### Net spin moment per atom and work function in films with (110) faces from calculations

For 12 films with (110) faces, the net spin moment per atom and work function were calculated with PBEsol. The calculations were done in Quantum ESPRESSO 7.5. The table shows the results.

| crystal | crystal structure | film | net moment per atom (μB) | work function (eV) |
|---|---|---|---|---|
| TiAu2(110) | I4/mmm | 7.2 Å | 0.0 | 4.78 |
| BeCoNiGe(110) | F-43m | 7.7 Å | 0.0 | 4.97 |
| TiCo2Sn(110) | Heusler | 6.4 Å | 0.0 | 4.42 |
| NiCu(110) | C2/m | 9.5 Å | 0.2 | 4.55 |
| AlCoCu(110) | half-Heusler | 3.9 Å | 0.3 | 4.38 |
| Mn2AlW(110) | Heusler | 6.2 Å | 0.7 | 4.90 |
| MnCo2Si(110) | Heusler | 3.9 Å | 1.1 | 4.76 |
| CoPt(110) | P4/mmm | 5.6 Å | 1.3 | 5.28 |
| Co3Pd2(110) | I4/mmm | 5.5 Å | 1.3 | 4.91 |
| MnNiSb(110) | half-Heusler | 4.1 Å | 1.3 | 4.46 |
| MnCo(110) | CsCl type | 6.0 Å | 2.0 | 4.84 |
| MnNi(110) | CsCl type | 8.1 Å | 2.2 | 4.71 |

There is no obvious pattern linking the net spin moment per atom to the work function in these data. The largest work function in the table belongs to CoPt(110) (5.28 eV). The smallest work function belongs to AlCoCu(110) (4.38 eV).